Crystals of three elements: computed Debye temperature and elastic constant C44

For 9 crystals of three elements, the Debye temperature and elastic constant C44 were calculated with PET-MAD-S 1.6 using UPET, and the results are collected in the following table.

```
crystal          structure  elastic Debye temperature (K)  C44 (GPa)
NaAuAs            P6_3/mmc                            162        7.5
Sr2LiPt                R3m                            164        8.1
CsPbF3    cubic perovskite                            200        9.0
In5Sb4As               R3m                            203       19.1
In5AsP4                R3m                            269       24.9
ScIn5N6               P3m1                            389       49.2
MgSiAs2               R-3m                            403       49.2
Sr3P2O8               R-3m                            461       45.4
HfTaAl4              F-43m                            476      106.5
```

On the whole, a higher Debye temperature goes with a higher elastic constant C44 in this table. For Sr3P2O8 and ScIn5N6 the tendency does not hold. With 461 K, the Debye temperature of Sr3P2O8 is higher than the 389 K of ScIn5N6, yet its elastic constant C44, 45.4 GPa, is lower than 49.2 GPa. Among these crystals, the highest elastic constant C44 belongs to HfTaAl4 (106.5 GPa) and the lowest elastic constant C44 to NaAuAs (7.5 GPa).